The table below gives the Poisson's ratio, bulk modulus and static permittivity of 7 crystals of three elements. All values were obtained from PBEsol calculations carried out in the unnamed plane-wave code.

| crystal | Poisson's ratio | bulk modulus (GPa) | static relative permittivity |
|---|---|---|---|
| Si7SnC8 (P3m1) | 0.1890 | 206.9 | 11 |
| NaTaO2 (P6_3/mmc) | 0.2202 | 164.7 | 10 |
| Y2Si2O7 (C2/m) | 0.3195 | 144.6 | 9 |
| NaAgCl2 (P4/mmm) | 0.3555 | 40.5 | 10 |
| ZrSiO4 (P2) | 0.3576 | 37.9 | 7 |
| NaAgCl2 (Pmmn) | 0.3601 | 36.9 | 9 |
| CaPbCl4 (R-3m) | 0.3630 | 43.1 | 17 |

At 206.9 GPa, the bulk modulus of Si7SnC8 is the highest in the set. The lowest value, 36.9 GPa, belongs to NaAgCl2 (Pmmn). Crystals with a higher Poisson's ratio generally have a lower bulk modulus.

CaPbCl4 and ZrSiO4 depart from this pattern: with 0.3630 against 0.3576, CaPbCl4 has the higher Poisson's ratio, yet its bulk modulus of 43.1 GPa is higher than the 37.9 GPa found for ZrSiO4. Crystals that contain chlorine, of which there are 3, show a mean bulk modulus of 40.2 GPa, against 138.5 GPa for the rest of the table.